We run MS-B86bl calculations in VASP on 9 crystals of four elements and collect their volume per atom and effective electron mass in the table below.

```
crystal	volume per atom (Å³)	electron mass (mₑ)
YAlCO (P6_3mc)	13.56	0.483
YGaCO (P6_3mc)	13.84	0.605
Sr2ZrHfO6 (I4/m)	14.06	0.646
YScCO (P6_3mc)	15.70	0.810
YInCO (P6_3mc)	15.92	0.268
Ga2Cu2SeS3 (C2)	19.69	0.126
GaCuSeS (Cc)	20.48	0.099
Ga2Cu2Se3S (C2)	21.33	0.070
Ga2InAsP2 (I-4m2)	23.32	0.069
```

The table shows a clear tendency. Crystals whose effective electron mass is larger mostly have a volume per atom that is smaller. One exception shows up with YScCO and YAlCO: YScCO has the larger effective electron mass (0.810 mₑ against 0.483 mₑ), and still its volume per atom is larger, 15.70 Å³ against 13.56 Å³. YAlCO 13.56 Å³, YGaCO 13.84 Å³, YInCO 15.92 Å³: we swap one element for the next one down its group, and the volume per atom goes up at every step. If we scan the volume per atom column, Ga2InAsP2 comes out on top and YAlCO ends up at the bottom.